Using GPAW at the r2SCAN level, we computed the density and mean nearest-neighbour distance of 9 crystals that contain tungsten. The table collects these results. The column with the mean atomic mass comes straight from the formula, not from the calculations.

```
crystal      structure  density (g/cm³)  mean atomic mass (u)  mean nearest-neighbour distance (Å)
PtIr5W6           Pmm2             20.9                 188.3                               2.7190
W2Mo              Cmme             16.2                 154.5                               2.7341
W5Mo3               P2             15.8                 150.9                               2.7390
WP           rock salt             11.8                 107.4                               2.4733
ZrWMo2N4          P2/m             10.3                  65.4                               2.1779
TaWMo2As2P2       Pmm2             10.2                  96.1                               2.5014
TaW3Si8           Immm              9.6                  79.8                               2.6247
WPbO4           I4_1/a              8.4                  75.8                               1.9214
Sr3WO6             R-3              5.6                  54.3                               2.0957
```

Crystals with a higher mean atomic mass mostly have a larger mean nearest-neighbour distance as well, although this is a tendency rather than a strict rule. The tendency does not hold for PtIr5W6 and W5Mo3. The mean atomic mass of PtIr5W6 is higher, 188.3 u against 150.9 u, but its mean nearest-neighbour distance, 2.7190 Å, is smaller than that of W5Mo3, 2.7390 Å. WP and TaW3Si8 likewise do not follow the pattern, because WP combines the higher mean atomic mass (107.4 u versus 79.8 u) with a mean nearest-neighbour distance that is smaller (2.4733 Å versus 2.6247 Å). The mean nearest-neighbour distance is largest for W5Mo3, at 2.7390 Å, and smallest for WPbO4, at 1.9214 Å.